Calculated longitudinal speed of sound and minimum direct gap of crystals that contain sulfur

Calculations with PBEsol in VASP provided the longitudinal speed of sound and minimum direct gap of the 12 crystals that contain sulfur listed here.

```
crystal      structure  longitudinal speed of sound (km/s)  minimum direct gap (eV)
ZnBeS2            P3m1                                6.48                      3.2
AlGaS3              Cc                                4.71                      2.2
Sn2SO3            R-3m                                5.10                      1.8
GaInCdS4          P222                                4.01                      1.5
MgPbS2            Pmmn                                4.39                      1.4
KNbS2         P6_3/mmc                                5.90                      1.4
Mg2HgSe2S        I-4m2                                3.90                      1.0
In2S3             Imm2                                3.11                      0.8
Zn2Cd4Se3S3       P3m1                                4.06                      0.6
Cd5Se4S            R3m                                3.70                      0.5
Lu2HgS4         spinel                                3.90                      0.2
Pb5Se4S         I4/mmm                                3.41                      0.1
```

In general, the longitudinal speed of sound is higher where the minimum direct gap is larger. In2S3 does not follow this tendency: its minimum direct gap is larger than that of Lu2HgS4 (0.8 eV compared with 0.2 eV), yet its longitudinal speed of sound is lower (3.11 km/s compared with 3.90 km/s).